Table entries give the volume per atom, transverse speed of sound and density for 14 crystals of four elements. These values come from PBEsol calculations carried out in GPAW.

| crystal | structure | volume per atom (Å³) | transverse speed of sound (km/s) | density (g/cm³) |
|---|---|---|---|---|
| CsSnI2Br | P4/mmm | 43.939 | 1.413 | 4.42 |
| Cs2Cd2Br5Cl | I4/mmm | 32.051 | 1.716 | 4.80 |
| Zn2Hg2SeS3 | P3m1 | 23.088 | 1.826 | 6.36 |
| BeCdGe2As4 | I-4 | 22.249 | 2.697 | 5.28 |
| Li2CdSiS4 | I-42m | 20.286 | 2.515 | 2.89 |
| Al2InP2N | I-4m2 | 17.676 | 3.391 | 3.83 |
| CdGeCS | Pmm2 | 17.592 | 2.763 | 5.41 |
| Si4GeSnC2 | I-4 | 15.827 | 4.341 | 4.30 |
| BaZr2SnO6 | Pmm2 | 14.469 | 3.239 | 6.13 |
| LiTiFePt | F-43m | 12.880 | 2.343 | 9.85 |
| ZrGe2SnO8 | C222 | 12.298 | 3.291 | 5.44 |
| Na2TaNbO6 | P4/mmm | 12.270 | 4.458 | 5.63 |
| HfNbCN | P4/mmm | 11.246 | 4.254 | 10.98 |
| Sc2AsPO8 | I-4m2 | 11.059 | 4.337 | 4.05 |

A higher transverse speed of sound usually goes together with a smaller volume per atom in this table. The tendency does not hold for Al2InP2N and LiTiFePt. Of the two, Al2InP2N has the higher transverse speed of sound, at 3.391 km/s compared with 2.343 km/s. Its volume per atom, however, is larger: 17.676 Å³ compared with 12.880 Å³. The tendency is broken once more by Si4GeSnC2 in comparison with ZrGe2SnO8. Of the two, Si4GeSnC2 shows the higher transverse speed of sound, 4.341 km/s as opposed to 3.291 km/s. Its volume per atom of 15.827 Å³ is larger than that of ZrGe2SnO8, which is 12.298 Å³. Among the 4 entries that contain oxygen, the mean transverse speed of sound is 3.831 km/s. Among the other entries, it is 2.726 km/s.